Point defects in crystals that contain molybdenum: calculated distance to the site's neighbours, change in volume per atom and substitution energy

For 10 point defects in crystals that contain molybdenum, we calculated the distance to the site's neighbours, change in volume per atom and substitution energy with MACE-MPA-0, using MACE 0.3.16. The results are given below.

| crystal | crystal structure | defect | mean distance to neighbours (Å) | change in volume (%) | substitution energy (eV) |
|---|---|---|---|---|---|
| MoN | P6_3mc | Hf-doped, cell of 48 atoms | 2.201 | 1.260 | -1.77 |
| WMoN2 | Pmm2 | Nb-doped, cell of 32 atoms | 2.208 | 0.714 | -1.15 |
| TaW2Mo2N5 | P-6m2 | Nb-doped, cell of 40 atoms | 2.216 | 0.565 | -1.48 |
| HfMoN2 | P-6m2 | Mn-doped, cell of 36 atoms | 2.332 | 1.365 | -0.66 |
| HfMoCN | P3m1 | Zr-doped, cell of 36 atoms | 2.341 | 0.186 | 0.22 |
| MoP | WC type | Fe-doped, cell of 36 atoms | 2.403 | -0.447 | 0.94 |
| MoSiC | I4mm | Al-doped, cell of 27 atoms | 2.489 | 2.472 | -1.25 |
| TiAl3Mo3 | R3 | V-doped, cell of 35 atoms | 2.720 | -0.541 | 0.14 |
| AlMo3 | Pm-3n | Mn-doped, cell of 32 atoms | 2.739 | -0.436 | 1.08 |
| GaMo2C | P6_3/mmc | Zn-doped, cell of 32 atoms | 2.903 | 0.037 | 0.33 |

A larger distance to the site's neighbours is, in most cases, accompanied by a higher substitution energy. The trend does not hold for Al-doped MoSiC and Mn-doped HfMoN2. Although the distance to the site's neighbours of Al-doped MoSiC is larger (2.489 Å compared with 2.332 Å), its substitution energy is lower, at -1.25 eV against -0.66 eV.

V-doped TiAl3Mo3 and Fe-doped MoP likewise do not follow the tendency. The distance to the site's neighbours is larger for V-doped TiAl3Mo3 (2.720 Å) than for Fe-doped MoP (2.403 Å), whereas the substitution energy is lower for V-doped TiAl3Mo3 (0.14 eV) than for Fe-doped MoP (0.94 eV). Values of the substitution energy lie between -1.77 eV, for Hf-doped MoN, and 1.08 eV, for Mn-doped AlMo3. Energies are given for neutral defects, with the pure elements as the source and sink of exchanged atoms.